This table holds calculated distance to the site's neighbours, change in volume per atom and gap between filled and empty levels of 7 point defects in crystals that contain oxygen. Method: HSE12, program: unnamed code.

\begin{tabular}{lrrrrr}
\hline
crystal & crystal structure & defect & mean distance to neighbours (Å) & change in volume (\%) & gap between filled and empty levels (eV) \\
\hline
Zn2BiSbO6 & R-3 & Se-doped, cell of 30 atoms & 2.61 & 8.69 & 4.1 \\
Ga2O3 & C2/m & P-doped, cell of 40 atoms & 2.15 & 2.22 & 2.7 \\
BaGeB2O6 & R-3 & 25\% Al & 1.76 & 4.15 & 5.7 \\
Ca3SnO & Pm-3m & Si-doped, cell of 40 atoms & 3.36 & -0.95 & 0.6 \\
Zr3TiO8 & P-43m & Bi-doped, cell of 48 atoms & 2.08 & 1.89 & 1.7 \\
ZnO & rock salt & Se-doped, cell of 54 atoms & 2.36 & 3.44 & 2.6 \\
Ca2Ta2O7 & Fd-3m & P-doped, cell of 44 atoms & 2.38 & 3.15 & 1.6 \\
\hline
\end{tabular}

A larger change in volume per atom is mostly found in crystals whose gap between filled and empty levels is larger. An exception: P-doped Ga2O3 has a larger gap between filled and empty levels than Se-doped ZnO (2.7 eV against 2.6 eV), while its change in volume per atom is smaller (2.22 % against 3.44 %). The largest gap between filled and empty levels belongs to BaGeB2O6 with 25% Al (5.7 eV), the smallest to Si-doped Ca3SnO (0.6 eV).